Table of formation energy and net spin moment per atom for crystals that contain nickel

For 14 crystals that contain nickel, formation energy and net spin moment per atom were computed using PBEsol in VASP, and the results are collected below. No calculation lies behind the mean atomic mass. It is fixed by the composition in the formula.

```
crystal      structure  mean atomic mass (u)  formation energy (eV/atom)  net moment per atom (μB)
NiGe3S4           Pmmm                 50.60                       -0.22                     0.015
TiCoNiCu          P4mm                 57.26                       -0.14                     0.047
FeNiB2            Imma                 34.04                       -0.39                     0.185
NiSnBi2O6           R3                 69.14                       -1.28                     0.200
TiNi4SnO8        F-43m                 37.81                       -1.39                     0.571
CoNi2Cu            R3m                 59.97                        0.04                     0.654
FeCo2Ni4Cu        Pmm2                 59.00                        0.01                     1.000
MnFe2Ni6Pd3         Pm                 69.84                       -0.07                     1.180
Mn2NiPtSb2       P-62m                101.19                        0.01                     1.187
Co3Ni         P6_3/mmc                 58.87                       -0.02                     1.360
Fe2NiCu           R-3m                 58.48                        0.09                     1.387
Fe3Co4Ni5         P2/m                 58.06                       -0.04                     1.431
ZnCrFeNi          P4mm                 57.98                        0.26                     1.489
FeCo2Ni           Pmmm                 58.10                        0.03                     1.578
```

Crystals with a larger net spin moment per atom mostly have a higher formation energy as well, though not in every case. Compare Fe3Co4Ni5 with CoNi2Cu. The net spin moment per atom of Fe3Co4Ni5 is 1.431 μB, that of CoNi2Cu 0.654 μB, and yet the formation energy of Fe3Co4Ni5 (-0.04 eV/atom) is lower than that of CoNi2Cu (0.04 eV/atom). Splitting the table, the 7 crystals that contain iron give a mean net spin moment per atom of 1.179 μB, and the remaining ones 0.576 μB.